Band gap, effective hole mass and effective electron mass of crystals of space group P3m1

We ran r2SCAN in the unnamed plane-wave code on 8 crystals of space group P3m1. What came out is the band gap, effective hole mass and effective electron mass you see in the table. Structures first, then these numbers. The structures were relaxed with PBE.

```
crystal,band gap (eV),hole mass (mₑ),electron mass (mₑ)
HfSiC2,1.4,1.086,0.842
MgZn4CdO6,0.8,0.709,0.212
ScGa5N6,2.3,0.564,0.203
MgZnCd2O4,0.8,0.545,0.173
MgZn2Cd3O6,0.6,0.492,0.148
Zn3CdSe2S2,1.2,0.424,0.143
MgZnCd4O6,0.5,0.422,0.130
MgCd5O6,0.4,0.384,0.111
```

Now compare the effective hole mass with the band gap. A larger effective hole mass mostly comes with a larger band gap. The trend isn't perfect. Compare MgZn4CdO6 with Zn3CdSe2S2. Effective hole mass: 0.709 mₑ and 0.424 mₑ. Band gap: 0.8 eV and 1.2 eV. So MgZn4CdO6 has the larger effective hole mass, but its band gap is smaller. Average the band gap over the 5 crystals that contain oxygen. You get 0.6 eV. Over the rest, 1.6 eV.